## Calculated band gaps of crystals of space group Imm2

In this table you will find 9 crystals of space group Imm2. I computed their band gaps with rSCAN, running VASP 6.6.1. For the structures I relied on a prior relaxation with r2SCAN, a separate method from the one behind these numbers. Unlike the other values, the mean atomic mass follows from the chemical formula and not from the calculations.

| crystal | mean atomic mass (u) | band gap (eV) |
|---|---|---|
| Zr2Pb4Sb2O13 | 69.7 | 1.878 |
| YScInN3 | 48.5 | 1.601 |
| Li2GeSe3 | 53.9 | 0.911 |
| YScGaN3 | 40.9 | 1.343 |
| TiSi4C5 | 22.0 | 1.544 |
| YScAlN3 | 33.8 | 0.949 |
| TiTaN2 | 64.2 | 0.000 |
| YScBN3 | 31.1 | 1.089 |
| TiNbVN3 | 39.0 | 0.000 |

Along YScBN3 1.089 eV, YScAlN3 0.949 eV, YScGaN3 1.343 eV, YScInN3 1.601 eV, as the changing element moves down its group, the band gap shows no steady rise or fall. In this set, the band gap and the mean atomic mass appear to vary independently of each other. The 3 crystals that contain titanium have a mean band gap of 0.515 eV, the others one of 1.295 eV.